Maximum shift of a host atom and outward shift of the neighbours across a set of point defects in crystals that contain tin

For this exercise we calculated the maximum shift of a host atom and outward shift of the neighbours of 7 point defects in crystals that contain tin with rigid-ion Morse, using LAMMPS, and collected the results in the table.

| crystal | crystal structure | defect | max. shift of a host atom (Å) | mean outward shift of neighbours (Å) |
|---|---|---|---|---|
| Si2SnO6 | C2 | Si-on-Sn antisite, cell of 36 atoms | 0.45 | -0.296 |
| SiGe2SnO8 | C2/m | Sn-on-Ge antisite, cell of 36 atoms | 0.12 | 0.108 |
| Si3SnO8 | Immm | Sn-on-Si antisite (4-fold site), cell of 36 atoms | 0.19 | 0.186 |
| SnSiO4 | Cmmm | Sn-on-Si antisite, +1.5% biaxial strain in the (010) plane, cell of 24 atoms | 0.14 | 0.133 |
| Si2GeSnO8 | Cmm2 | Ge-on-Si antisite (site 1 of 2), cell of 24 atoms | 0.04 | 0.037 |
| GeSn3O8 | P2/m | Ge-on-Sn antisite (site 1 of 2), cell of 24 atoms | 0.11 | -0.101 |
| Ba2ZrSnO6 | Fm-3m | Sn-on-Zr antisite, cell of 40 atoms | 0.03 | -0.026 |

For these crystals, the outward shift of the neighbours and the maximum shift of a host atom appear to vary independently of each other. No crystal in the table exceeds the Si-on-Sn antisite in Si2SnO6 in maximum shift of a host atom (0.45 Å), and none falls below the Sn-on-Zr antisite in Ba2ZrSnO6 (0.03 Å).